This table covers lattice parameter a and minimum direct gap for 6 crystals of space group I-4m2 that contain phosphorus. The numbers come from calculations. They were run in VASP 6.6.1 with revTPSS. The atomic mass column needs no calculation. The formula fixes it.

```
crystal    mean atomic mass (u)  a (Å)  minimum direct gap (eV)
Al2InAsP2                  50.9   4.02                     1.84
AlIn2P3                    58.3   4.07                     1.40
AlB2PN2                    17.9   2.98                     1.22
AlIn4P5                    64.1   4.12                     1.07
Ga2CuPS2                   49.7   3.78                     0.52
GaIn2As2P                  80.0   4.17                     0.18
```

Ranked by mean atomic mass, the crystals stand in exactly the order they have when ranked by lattice parameter a. GaIn2As2P has the largest lattice parameter a in the table, at 4.17 Å. AlB2PN2 has the smallest, at 2.98 Å.